**Densities of states near the Fermi level of crystals that contain carbon**

Below are 6 crystals that contain carbon with their densities of states near the Fermi level, calculated with HSE03 using the unnamed code. The crystal structures were relaxed beforehand with r2SCAN. Unlike the other columns, the mean atomic mass needs no calculation. The formula gives it.

| crystal | DOS within 0.2 eV of the Fermi level (states/eV per atom) | mean atomic mass (u) |
|---|---|---|
| TiV2C2 (R-3m) | 0.26 | 34.75 |
| Ti3TaC4 (Pm-3m) | 0.17 | 46.57 |
| Si5C3 (P3m1) | 0.15 | 22.06 |
| Zr3TaC4 (Pm-3m) | 0.16 | 62.83 |
| Hf3TaC4 (Pm-3m) | 0.14 | 95.56 |
| TaNb3C4 (Pm-3m) | 0.29 | 63.46 |

The highest density of states near the Fermi level belongs to TaNb3C4 (0.29 states/eV per atom), the lowest density of states near the Fermi level to Hf3TaC4 (0.14 states/eV per atom). Knowing the mean atomic mass of a crystal in this table says little about its density of states near the Fermi level. Here is a series in which a single element moves down its group: Ti3TaC4 0.17 states/eV per atom, Zr3TaC4 0.16 states/eV per atom, Hf3TaC4 0.14 states/eV per atom. The density of states near the Fermi level goes down at every step.